The table lists 13 films that contain aluminium together with their ionisation energy and minimum direct gap, as calculated with rSCAN in VASP 6.6.1. All geometries come from an earlier relaxation with PBE.

\begin{tabular}{lrrrr}
\hline
crystal & crystal structure & film & ionisation energy (eV) & minimum direct gap (eV) \\
\hline
Al5Sb2As3(110) & – & 10 Å, Sb at the surface & 5.02 & 1.3 \\
AlSb(110) & zinc blende & 11.0 Å & 5.13 & 1.4 \\
AlP(11-20) & wurtzite & 15.5 Å & 6.02 & 2.2 \\
Al3SbAs2(100) & I-4m2 & 8.3 Å & 5.28 & 1.5 \\
AlGa2P2N(010) & Cm & 7.3 Å & 5.84 & 2.1 \\
AlAs(110) & – & 10 Å, As at the surface & 5.66 & 1.6 \\
TaAlO4(110) & I4\_1md & 9.2 Å & 8.41 & 3.5 \\
AlGa2SbAs2(11-20) & P3m1 & 10.4 Å & 5.15 & 1.2 \\
AlGaPN(11-20) & P3m1 & 8.9 Å & 5.42 & 0.8 \\
GaAlN2(11-20) & R3m & 4.7 Å & 5.63 & 1.7 \\
Al5As3P2(11-20) & R3m & 8.0 Å & 5.84 & 1.8 \\
Al3Ga2As5(11-20) & R3m & 8.1 Å & 5.52 & 1.8 \\
Al2InAs2P(100) & Imm2 & 8.2 Å & 5.63 & 1.9 \\
\hline
\end{tabular}

As a rough rule here, the higher the ionisation energy, the larger the minimum direct gap. A case that breaks the pattern is AlGaPN(11-20) next to AlSb(110). Its ionisation energy is higher, 5.42 eV compared with 5.13 eV, and still its minimum direct gap is smaller, 0.8 eV compared with 1.4 eV.

For the 4 crystals that contain antimony, the ionisation energy comes to 5.14 eV on average, against 6.00 eV for the remaining ones. TaAlO4(110) comes out on top for ionisation energy with 8.41 eV, while Al5Sb2As3(110) sits at the bottom with 5.02 eV.